**Films with (11-20) faces, electron affinity, band gap and ionisation energy from calculation**

Table contents: electron affinity, band gap and ionisation energy of 6 films with (11-20) faces, from rev-vdW-DF2 calculations performed with CP2K. Crystal structures were relaxed beforehand with PBE.

| crystal | crystal structure | film | electron affinity (eV) | band gap (eV) | ionisation energy (eV) |
|---|---|---|---|---|---|
| Al2Ga2Sb3As(11-20) | R3m | 10.8 Å | 4.2 | 0.62 | 4.8 |
| SiGe(11-20) | wurtzite | 7.9 Å, H-capped | 3.2 | 1.79 | 5.0 |
| AlBN2(11-20) | R3m | 7.2 Å | 3.2 | 1.87 | 5.0 |
| Cd3TeS2(11-20) | P-3m1 | 8.0 Å | 4.9 | 0.29 | 5.2 |
| Ga4InAs2P3(11-20) | R3m | 8.0 Å | 4.0 | 1.19 | 5.2 |
| Zn4CdSe5(11-20) | R3m | 4.1 Å | 3.8 | 2.16 | 6.0 |

Crystals with a larger electron affinity tend to have a smaller band gap. For Zn4CdSe5(11-20) and SiGe(11-20) the trend does not hold: Zn4CdSe5(11-20) has the larger electron affinity (3.8 eV, 3.2 eV for SiGe(11-20)), and its band gap of 2.16 eV is larger than the 1.79 eV of SiGe(11-20).